Results for crystals of space group P3m1 that contain sulfur: bulk modulus, mean nearest-neighbour distance, transverse speed of sound and shear modulus

For 10 crystals of space group P3m1 that contain sulfur, the table shows the bulk modulus, mean nearest-neighbour distance, transverse speed of sound and shear modulus. These were obtained from PET-OMAD-S calculations in UPET 0.3.1.

```
crystal    bulk modulus (GPa)  mean nearest-neighbour distance (Å)  transverse speed of sound (km/s)  shear modulus (GPa)
Cu2TeS                   74.6                                2.319                               1.3                10.46
Cd2TeS                   47.5                                2.598                               1.5                11.93
AlAgS2                   85.4                                2.398                               2.4                25.77
AgGaS2                   81.0                                2.428                               1.5                12.79
Mg3CdTeS3                49.6                                2.501                               2.1                14.94
Zn3CdTeS3                61.7                                2.386                               2.2                24.23
Zn4Te2SeS                55.8                                2.466                               2.2                25.32
Hg2TeS                   46.7                                2.612                               1.0                 8.13
Mg3TeS2                  46.7                                2.496                               2.3                15.00
Zn2TeS                   58.9                                2.422                               2.3                26.09
```

The mean nearest-neighbour distance and the bulk modulus tend to move in opposite directions. Where the mean nearest-neighbour distance is larger, the bulk modulus is mostly lower. AlAgS2 does not fit the pattern when set beside Cu2TeS. Its mean nearest-neighbour distance is larger (2.398 Å against 2.319 Å). Its bulk modulus is higher (85.4 GPa against 74.6 GPa). Along Zn2TeS 58.9 GPa, Cd2TeS 47.5 GPa, Hg2TeS 46.7 GPa, one element is replaced by the next one down its group. Each step lowers the bulk modulus.